## Calculated values of shear modulus, bulk modulus, band gap and longitudinal speed of sound for crystals of two elements

Using VASP, we computed the shear modulus, bulk modulus, band gap and longitudinal speed of sound of 10 crystals of two elements at the r2SCAN+SOC level. The results are listed in the table.

<table>
<tr><th>crystal</th><th>shear modulus (GPa)</th><th>bulk modulus (GPa)</th><th>band gap (eV)</th><th>longitudinal speed of sound (km/s)</th></tr>
<tr><td>YPb3 (Cu3Au type)</td><td>12.2</td><td>54.44</td><td>0.000</td><td>2.624</td></tr>
<tr><td>Ge3As4 (P-43m)</td><td>35.4</td><td>56.13</td><td>0.369</td><td>4.430</td></tr>
<tr><td>YBi (rock salt)</td><td>35.9</td><td>58.78</td><td>0.000</td><td>3.684</td></tr>
<tr><td>Mg2Si (antifluorite)</td><td>51.6</td><td>58.98</td><td>0.432</td><td>7.974</td></tr>
<tr><td>YSb (rock salt)</td><td>40.0</td><td>63.72</td><td>0.000</td><td>4.476</td></tr>
<tr><td>Si3As4 (P-43m)</td><td>46.6</td><td>66.61</td><td>0.658</td><td>5.525</td></tr>
<tr><td>ScAl3 (Cu3Au type)</td><td>77.8</td><td>93.98</td><td>0.000</td><td>8.032</td></tr>
<tr><td>YPt3 (Cu3Au type)</td><td>78.6</td><td>186.81</td><td>0.000</td><td>4.234</td></tr>
<tr><td>ScN (rock salt)</td><td>169.0</td><td>214.94</td><td>0.324</td><td>10.146</td></tr>
<tr><td>AlN (rock salt)</td><td>243.3</td><td>278.60</td><td>5.542</td><td>12.057</td></tr>
</table>

For the majority of entries, a crystal whose longitudinal speed of sound is higher than that of another also has a higher shear modulus. This trend is not without exceptions. Si3As4 has a higher longitudinal speed of sound than YPt3 (5.525 km/s against 4.234 km/s), yet its shear modulus is lower (46.6 GPa against 78.6 GPa).